All values in the following table come from SevenNet-l3i5 calculations in SevenNet 0.13.0 and give the density, volume per atom and formation energy of 9 crystals of space group P6/mmm. The calculations cannot confirm that all of these crystals can be produced, and some of them have so far existed only on paper.

| crystal | density (g/cm³) | volume per atom (Å³) | formation energy (eV/atom) |
|---|---|---|---|
| LaCo5 | 8.25 | 14.547 | -0.0688 |
| CaNi5 | 6.77 | 13.638 | -0.1331 |
| YCo5 | 7.66 | 13.851 | -0.1484 |
| LiRu3Si2 | 6.40 | 15.844 | -0.1724 |
| YNi4B | 7.45 | 12.433 | -0.5039 |
| LaPd5 | 9.81 | 18.932 | -0.5746 |
| LaRu3SiGe | 8.62 | 17.431 | -0.5924 |
| KAs4BrO6 | 3.73 | 19.113 | -1.3337 |
| KAs4ClO6 | 3.48 | 18.687 | -1.3455 |

The largest volume per atom in the table belongs to KAs4BrO6 (19.113 Å³), and the smallest to YNi4B (12.433 Å³). Sorting the table by volume per atom shows the formation energy mostly falling, so crystals with a larger volume per atom usually have a lower formation energy. The tendency does not hold for LaCo5 and YNi4B. Although the volume per atom of LaCo5 is larger (14.547 Å³ against 12.433 Å³), its formation energy is higher than that of YNi4B (-0.0688 eV/atom against -0.5039 eV/atom). A similar volume per atom does not guarantee a similar formation energy, as LaPd5 and KAs4ClO6 show. Their volume per atom values are 18.932 Å³ and 18.687 Å³, but their formation energy values are -0.5746 eV/atom and -1.3455 eV/atom.